## Nitrogen-doped crystals: change in volume per atom and maximum gap near the Fermi level

A table of 14 nitrogen-doped crystals is given below, with the change in volume per atom and maximum gap near the Fermi level of each. These quantities were computed with GFN1-xTB, and tblite 0.8.0 was used for the calculations.

```
crystal	crystal structure	defect	change in volume (%)	max. gap near the Fermi level (eV)
W2SeS3	P3m1	N-doped, cell of 24 atoms	-1.18	0.6
SiC5	P3m1	N-doped, +0.75% biaxial strain in the (0001) plane, cell of 54 atoms	-0.09	1.1
GeC	P3m1	N-doped, cell of 30 atoms	1.73	2.0
WMo3S8	Pmm2	N-doped, cell of 24 atoms	-1.29	0.3
WS2	P6_3/mmc	N-doped, +2% biaxial strain in the (0001) plane, cell of 24 atoms	-0.18	0.6
WSeS	P-3m1	N-doped, +1.5% biaxial strain in the (0001) plane, cell of 24 atoms	-0.26	0.3
Si4SnC5	I-4m2	N-doped, cell of 50 atoms	-0.44	1.9
SiC	P6_3mc	N-doped, −1.6% biaxial strain in the (0001) plane, cell of 32 atoms	0.03	2.0
W4Se5S3	P3m1	N-doped, cell of 36 atoms	-0.84	0.8
C	I4_1/amd	N-doped, −1% biaxial strain in the (001) plane, cell of 32 atoms	0.60	5.6
Si5SnC6	R3	N-doped, cell of 24 atoms	-0.19	2.4
W3MoS8	Pmm2	N-doped, cell of 24 atoms	-0.97	0.6
Si7SnC8	Cm	N-doped, cell of 32 atoms	-0.47	1.9
WMoSe2S2	P3m1	N-doped, cell of 36 atoms	-0.72	0.5
```

For N-doped GeC, the change in volume per atom is largest in the table, at 1.73 %. For N-doped WMo3S8, it is smallest, at -1.29 %. As a rule, crystals with a larger change in volume per atom are seen to have a larger maximum gap near the Fermi level as well, although there are exceptions. Not all crystals follow the trend, as N-doped WS2 and N-doped Si7SnC8 show. The change in volume per atom is larger for N-doped WS2 (-0.18 % versus -0.47 %), but the maximum gap near the Fermi level of N-doped WS2, 0.6 eV, is smaller than that of N-doped Si7SnC8, 1.9 eV. A second case of this kind is given by N-doped WSeS and N-doped W4Se5S3. The change in volume per atom is -0.26 % for N-doped WSeS and -0.84 % for N-doped W4Se5S3, so it is larger for N-doped WSeS. The maximum gap near the Fermi level, however, is 0.3 eV for N-doped WSeS and 0.8 eV for N-doped W4Se5S3, which means that it is smaller for N-doped WSeS. The table can be split into the 7 crystals that contain sulfur and the rest. The mean change in volume per atom is -0.78 % for the first group and 0.17 % for the second.